Computed density and mean nearest-neighbour distance of crystals that contain gallium

For 10 crystals that contain gallium we calculated the density and mean nearest-neighbour distance with GFN1-xTB in tblite 0.8.0, and the results are gathered in the table below. The mean atomic mass in the table was not calculated but simply worked out from each formula.

\begin{tabular}{lrrr}
\hline
crystal & density (g/cm³) & mean atomic mass (u) & mean nearest-neighbour distance (Å) \\
\hline
MgGa4CdO8 (R3m) & 5.678 & 38.8 & 1.9679 \\
GaAlP2 (Pmc2\_1) & 3.004 & 39.7 & 2.4031 \\
Al3GaAsP3 (Amm2) & 3.047 & 39.8 & 2.4013 \\
Al4GaAs2P3 (Cm) & 3.218 & 42.0 & 2.3963 \\
AlGa2P3 (C222\_1) & 3.248 & 43.2 & 2.4069 \\
Al3Ga6In2SbP12 (C2) & 3.704 & 50.9 & 2.4134 \\
Ga3InP4 (P-43m) & 4.021 & 56.0 & 2.4501 \\
Ga2InP3 (R3) & 4.100 & 57.9 & 2.4436 \\
AlGa6InAs4P4 (P1) & 4.417 & 61.5 & 2.4318 \\
GaAlAs2 (Cc) & 4.490 & 61.6 & 2.4358 \\
\hline
\end{tabular}

Sorting the table by mean nearest-neighbour distance shows the mean atomic mass mostly rising with it, so crystals with a larger mean nearest-neighbour distance usually have a higher mean atomic mass. One exception to this is GaAlP2, which has a larger mean nearest-neighbour distance than Al4GaAs2P3 (2.4031 Å against 2.3963 Å), yet its mean atomic mass of 39.7 u is lower than the 42.0 u of Al4GaAs2P3.